**Longitudinal speed of sound and mean nearest-neighbour distance in crystals of three elements, calculated values**

For 9 crystals of three elements, the table gives the longitudinal speed of sound and mean nearest-neighbour distance as calculated with PET-OMat-S using UPET.

| crystal | longitudinal speed of sound (km/s) | mean nearest-neighbour distance (Å) |
|---|---|---|
| Ge5SnPb4 (Imm2) | 3.18 | 2.7510 |
| GaCuS2 (I-42d) | 5.34 | 2.3129 |
| Hg2TeS (P-4m2) | 2.83 | 2.6978 |
| Al8Co3Ru5 (Pmmm) | 6.63 | 2.5420 |
| PdPtSi (Pm) | 4.50 | 2.4516 |
| YZnCu (Imm2) | 3.87 | 2.6867 |
| In7As5P2 (R3m) | 4.12 | 2.6359 |
| V6WN7 (R-3) | 7.33 | 2.0249 |
| TiAl4Ni (Amm2) | 7.09 | 2.5963 |

At 2.7510 Å, the mean nearest-neighbour distance of Ge5SnPb4 is the largest in the table. That of V6WN7, at 2.0249 Å, is the smallest. A larger mean nearest-neighbour distance mostly goes with a lower longitudinal speed of sound. Compared with GaCuS2, TiAl4Ni has the larger mean nearest-neighbour distance (2.5963 Å against 2.3129 Å) and still the higher longitudinal speed of sound (7.09 km/s against 5.34 km/s).